### On the work function and net spin moment per atom of films with (001) faces

We calculated the work function and net spin moment per atom of 14 films with (001) faces with r2SCAN in the unnamed code. The table reports the results.

| crystal | crystal structure | film | work function (eV) | net moment per atom (μB) |
|---|---|---|---|---|
| Sr2VO4(001) | I4/mmm | 12.6 Å | 2.005 | 0.1 |
| Sr2CrO4(001) | I4/mmm | 18.8 Å | 2.967 | 0.3 |
| Y4CrNi3(001) | – | 11 Å, Cr at the surface | 3.223 | 0.5 |
| ZrTiCu(001) | – | 11 Å, Ti at the surface | 4.010 | 0.6 |
| Sr2FeO3(001) | Immm | 12.4 Å | 1.360 | 0.7 |
| ZrTiAg(001) | – | 12 Å, Ti at the surface | 4.042 | 0.7 |
| Ni(001) | fcc | 5.3 Å | 4.960 | 0.8 |
| Fe2Ag3(001) | – | 10 Å, Fe at the surface | 4.317 | 1.3 |
| Co3Ni2Pt(001) | I4_1/amd | 15.8 Å | 4.588 | 1.3 |
| Al3Fe4(001) | I4/mmm | 9.8 Å | 3.801 | 1.3 |
| AlFe4Si2(001) | – | 10 Å, Si at the surface | 4.532 | 1.4 |
| FeCo4Ni4(001) | I4/mmm | 3.5 Å | 4.638 | 1.6 |
| FeNi(001) | Pmma | 4.3 Å | 4.681 | 1.9 |
| Fe(001) | fcc | 3.4 Å | 4.977 | 2.9 |

As a rule, a larger work function goes with a larger net spin moment per atom, though the rule need not hold for every pair. Ni(001) and AlFe4Si2(001) form an exception. The work function of Ni(001) (4.960 eV) is larger than that of AlFe4Si2(001) (4.532 eV). Even so, the net spin moment per atom of Ni(001) (0.8 μB) is smaller than that of AlFe4Si2(001) (1.4 μB). The comparison of Y4CrNi3(001) and Sr2FeO3(001) likewise runs against the tendency. Y4CrNi3(001) has a work function of 3.223 eV, which is larger than the 1.360 eV of Sr2FeO3(001). Its net spin moment per atom of 0.5 μB is nevertheless smaller than the 0.7 μB of Sr2FeO3(001). At 2.9 μB, the net spin moment per atom of Fe(001) is the largest in the table. At the other end stands Sr2VO4(001), with 0.1 μB. For the 7 crystals that contain iron, the mean net spin moment per atom is 1.6 μB. It is 0.6 μB for all other crystals.